I've put the volume per atom and net spin moment per atom of 14 crystals of space group Immm that contain tin into the table below. The figures come from PBE calculations run in VASP.

```
crystal       volume per atom (Å³)  net moment per atom (μB)
YFe4Co2Sn6                   17.26                      0.00
Lu6Co2Sn                     23.37                      0.00
Zr3Cr3Si5Sn                  15.67                      0.00
Zr3Fe3Si5Sn                  15.04                      0.00
Y6Co2Sn                      25.32                      0.00
Y3Ni4Ge2Sn2                  18.42                      0.00
La3Ni4Sn4                    22.87                      0.00
Sc6Fe2Sn                     20.51                      0.03
Y6MnCoSn                     25.71                      0.12
Ti5MnSn5                     19.60                      0.13
Nb5CrSn5                     20.32                      0.23
Ti4Cr2AlSn4                  18.65                      0.24
La3In2Co4Sn2                 22.54                      0.50
Y3Fe4Sn4                     20.81                      0.85
```

Comparing volume per atom with net spin moment per atom across these crystals, I find no recognisable pattern. The volume per atom is largest for Y6MnCoSn, at 25.71 Å³, and smallest for Zr3Fe3Si5Sn, at 15.04 Å³. The 5 crystals that contain cobalt have a mean volume per atom of 22.84 Å³, compared with 19.10 Å³ for the rest.